**The band gap, electron affinity and ionisation energy of films that contain chlorine**

The following table holds the band gap, electron affinity and ionisation energy of 12 films that contain chlorine. Each value was obtained from an HSE06@PBE calculation in GPAW 26.7.0. Before these calculations, the structures were relaxed with r2SCAN.

```
crystal,crystal structure,film,band gap (eV),electron affinity (eV),ionisation energy (eV)
NaAgCl2(001),–,"11 Å, Na at the surface",3.24,2.692,5.936
CsGeBr2Cl(010),Cm,12.0 Å,3.45,2.802,6.256
Cs2SnCl6(110),Fm-3m,11.0 Å,4.07,4.053,8.122
Cs2NaInCl6(110),Fm-3m,7.4 Å,4.63,3.247,7.877
Li2HCl(11-20),R-3m,15.0 Å,4.69,1.550,6.236
K5Br2Cl3(100),C2/m,13.3 Å,5.09,2.233,7.320
SrCl2(110),fluorite,7.3 Å,5.59,1.367,6.953
KCl(110),rock salt,11.0 Å,5.59,1.188,6.781
CaBrCl(110),P2/m,14.2 Å,5.89,1.901,7.793
LiCl(110),rock salt,10.7 Å,6.38,1.327,7.707
CsClO3(11-20),R3m,12.7 Å,6.61,0.762,7.377
KClO3(11-20),R3m,17.1 Å,6.65,0.764,7.411
```

At 6.65 eV, the band gap of KClO3(11-20) is the largest in the table. At the other end stands NaAgCl2(001), with 3.24 eV. As a rule, a larger band gap goes with a smaller electron affinity, though the rule need not hold for every pair. Compare Cs2SnCl6(110) with NaAgCl2(001). The band gap is 4.07 eV for Cs2SnCl6(110) and 3.24 eV for NaAgCl2(001). The electron affinity, however, is 4.053 eV for Cs2SnCl6(110) and 2.692 eV for NaAgCl2(001), so it is larger for Cs2SnCl6(110). The band gap hardly separates Cs2NaInCl6(110) (4.63 eV) from Li2HCl(11-20) (4.69 eV). The electron affinity does, with 3.247 eV against 1.550 eV.